### Table of ionisation energy, electron affinity and band gap for films that contain aluminium

Using GPAW 26.7.0 with rSCAN, we calculated the ionisation energy, electron affinity and band gap for 11 films that contain aluminium. The table shows what came out. The calculations start from structures that had already been relaxed with r2SCAN.

```
crystal         crystal structure                     film  ionisation energy (eV)  electron affinity (eV)  band gap (eV)
Al3As2N(110)                    –   12 Å, N at the surface                     4.8                    4.56           0.22
InAlN2(001)                     –   8 Å, In at the surface                     1.9                    1.59           0.30
Al3SbAs2(110)                   –  12 Å, Sb at the surface                     5.0                    4.28           0.72
ScAlN2(001)                     –   8 Å, Sc at the surface                     2.5                    1.75           0.77
AlGa3As3P(010)                 Cm                    9.9 Å                     5.5                    4.31           1.14
GaAlN2(001)                     –   8 Å, Ga at the surface                     4.4                    3.15           1.28
Al3As2P(110)                    –   12 Å, P at the surface                     5.7                    4.33           1.36
AlAs(110)                       –  12 Å, As at the surface                     5.7                    4.30           1.37
GaAlP2(11-20)                P3m1                    5.8 Å                     6.0                    4.57           1.47
Al2PN(11-20)                 P3m1                    8.6 Å                     5.3                    3.76           1.53
AlN(001)                rock salt                    4.0 Å                     5.2                    1.67           3.48
```

Of the crystals in the table, GaAlP2(11-20) has the largest electron affinity, at 4.57 eV, and InAlN2(001) has the smallest electron affinity, at 1.59 eV. The electron affinity and the ionisation energy mostly rise together here. Not every pair fits. Al3As2N(110) has an electron affinity of 4.56 eV and AlAs(110) one of 4.30 eV, so the electron affinity of Al3As2N(110) is larger, but the ionisation energy of Al3As2N(110) is lower: 4.8 eV, compared with 5.7 eV for AlAs(110). GaAlN2(001) and AlN(001) are another exception: GaAlN2(001) has the larger electron affinity (3.15 eV against 1.67 eV), yet its ionisation energy is lower, at 4.4 eV compared with 5.2 eV. Averaged over the 6 crystals that contain nitrogen, the electron affinity is 2.75 eV. For the rest it is 4.36 eV.